**Table of work function and mean nearest-neighbour distance for single layers that contain oxygen**

This memo covers 9 single layers that contain oxygen. For each one the table gives the work function and mean nearest-neighbour distance, calculated with PBE in SIESTA 5.4.2.

| crystal | work function (eV) | mean nearest-neighbour distance (Å) |
|---|---|---|
| FeCuO4 | 7.946 | 1.86 |
| FeCoO4 | 7.515 | 1.88 |
| FeNiO4 | 7.355 | 1.88 |
| FeRhO4 | 7.161 | 1.91 |
| CrFeO4 | 7.024 | 1.90 |
| FeClO | 6.444 | 2.12 |
| TiVO4 | 6.288 | 1.96 |
| CuO | 4.889 | 1.96 |
| CuSn5O6 | 4.478 | 2.16 |

FeCuO4 has the largest work function in the table, at 7.946 eV, and CuSn5O6 the smallest work function, at 4.478 eV. Work function and mean nearest-neighbour distance broadly move in opposite directions. Most crystals with a larger work function have a smaller mean nearest-neighbour distance. One exception is FeClO: its work function is larger than that of CuO (6.444 eV against 4.889 eV), yet its mean nearest-neighbour distance is larger (2.12 Å against 1.96 Å).